### Calculated elastic constant C11 and elastic constant C44 of crystals of four elements

For 13 crystals of four elements, the elastic constant C11 and elastic constant C44 given below were calculated with PET-OMat-S using UPET.

```
crystal     structure  C11 (GPa)  C44 (GPa)
CrCd2Pt2Ru        R3m       71.3         16
MnBe3CdAu3         R3      116.5         24
BeCd2Te2Se      I-4m2       72.8         26
Mn2InNi4Sb       R-3m      212.5         28
Zn2CdHgS4       P-42m       77.8         33
Mn4Sn2CN        P-3m1      222.9         44
Ti4ZnPbC2       P-6m2      244.2         57
ScMn2BiO6          R3      233.9         60
TaSi5SnC5          P3      285.1         92
Be2AlGaIr4       R-3m      379.7        122
Cr2W2P3N         P3m1      275.3        130
Li2TaAsO6          R3      282.1        143
ZrTiNbN3         P3m1      410.9        170
```

Of all entries, the highest elastic constant C44 belongs to ZrTiNbN3 (170 GPa) and the lowest elastic constant C44 to CrCd2Pt2Ru (16 GPa). On the whole, the elastic constant C44 increases with the elastic constant C11, though the trend admits exceptions. One departure from the trend concerns TaSi5SnC5 and Cr2W2P3N. The elastic constant C11 is 285.1 GPa for TaSi5SnC5 and 275.3 GPa for Cr2W2P3N, while the elastic constant C44 is 92 GPa and 130 GPa respectively, so the elastic constant C44 of TaSi5SnC5 is lower. The mean elastic constant C44 is 25 GPa for the 4 crystals that contain cadmium and 94 GPa for all other crystals in the table.